Crystals of space group P4/nmm that contain nitrogen: computed lattice parameter a, Poisson's ratio and elastic constant C12

The following lattice parameter a, Poisson's ratio and elastic constant C12 of 12 crystals of space group P4/nmm that contain nitrogen were calculated with MACE at the MACE-MPA-0 level.

```
crystal,a (Å),Poisson's ratio,C12 (GPa)
SrTiN2,3.9108,0.339,136
YScN2,3.3578,0.195,77
ScInN2,3.2756,0.243,65
ZrHfN2,3.2338,0.292,216
ZrNbCN,3.2026,0.279,243
TaNbN,3.1470,0.388,268
HfTaN,3.0829,0.356,179
TaCrN,3.0353,0.301,231
TiVN,3.0349,0.264,127
NbCr2WN2,3.0303,0.337,253
CrMoN,2.9923,0.351,279
CrWN,2.9623,0.359,293
```

Among these crystals, the highest elastic constant C12 belongs to CrWN and the lowest elastic constant C12 to ScInN2. In general, the Poisson's ratio is higher where the elastic constant C12 is higher.

The tendency does not hold for ZrNbCN and SrTiN2. With a higher elastic constant C12 (243 GPa against 136 GPa), ZrNbCN still has a lower Poisson's ratio (0.279 against 0.339). The mean elastic constant C12 is 264 GPa for the 4 crystals that contain chromium and 164 GPa for all others.